The table lists the distance to the site's neighbours, density of states near the Fermi level and change in volume per atom of 12 point defects in crystals that contain germanium. We calculate all values with PBEsol in VASP.

| crystal | crystal structure | defect | mean distance to neighbours (Å) | DOS within 0.4 eV of the Fermi level (states/eV per atom) | change in volume (%) |
|---|---|---|---|---|---|
| WSiGe | I4mm | 20% V | 2.619 | 0.258 | -1.04 |
| SiGeSn2 | R3m | 6.25% Sb | 2.671 | 0.186 | 0.73 |
| Si5GeC4 | Cm | 12.5% N | 1.926 | 0.142 | -0.81 |
| Ni4Si3Ge | Pm | 16.7% Zn | 2.521 | 0.270 | 0.70 |
| Si3GeC2 | Imm2 | 25% N | 1.978 | 0.159 | -0.33 |
| SiGe2C | R3m | 25% Ga | 2.236 | 0.185 | 2.19 |
| TaSi3Ge2C2 | Cm | Al-doped, cell of 24 atoms | 1.940 | 0.215 | 0.93 |
| GeSn | R-3m | 25% P | 2.542 | 0.214 | -0.96 |
| WGe2 | I4/mmm | Mo-doped, cell of 27 atoms | 2.704 | 0.270 | -0.06 |
| Ti2GeC | P6_3/mmc | 25% Al | 2.958 | 0.393 | 1.13 |
| Pt4SiGe3 | Pm | 12.5% Ag | 2.743 | 0.291 | 1.44 |
| Hf8Al3Ge | P422 | Ga-doped, cell of 24 atoms | 2.786 | 0.831 | -0.35 |

With 2.19 %, SiGe2C with 25% Ga reaches the largest change in volume per atom of the set. WSiGe with 20% V marks the other end with -1.04 %. We find no clear trend linking the change in volume per atom to the density of states near the Fermi level across these crystals.